## Crystals of space group I-42m: elastic constant C44 and shear modulus

Below are elastic constant C44 and shear modulus of 11 crystals of space group I-42m. All values were calculated with PBEsol using GPAW.

```
crystal	C44 (GPa)	shear modulus (GPa)
Li2CdSiS4	20	18.3
MgAl2Se4	20	17.9
InCd2AgSe4	22	15.0
Mg2AlAgSe4	22	16.1
TiZnCu2S4	23	19.3
AlCd2AgS4	27	19.3
Ga2CdPbAs4	37	27.9
Zn2AlAgS4	38	27.9
In2CdSiAs4	40	29.4
Al4Sb3As	40	31.1
Zn2InCuS4	44	30.5
```

Crystals with a higher elastic constant C44 mostly have a higher shear modulus as well. The trend breaks for InCd2AgSe4 and Li2CdSiS4. Although the elastic constant C44 of InCd2AgSe4 is higher, at 22 GPa against 20 GPa, its shear modulus of 15.0 GPa is lower than the 18.3 GPa of Li2CdSiS4. Of all entries, Al4Sb3As reaches the highest shear modulus (31.1 GPa), while InCd2AgSe4 has the lowest (15.0 GPa).

These results say nothing about whether each crystal can be made. Some exist only on paper so far.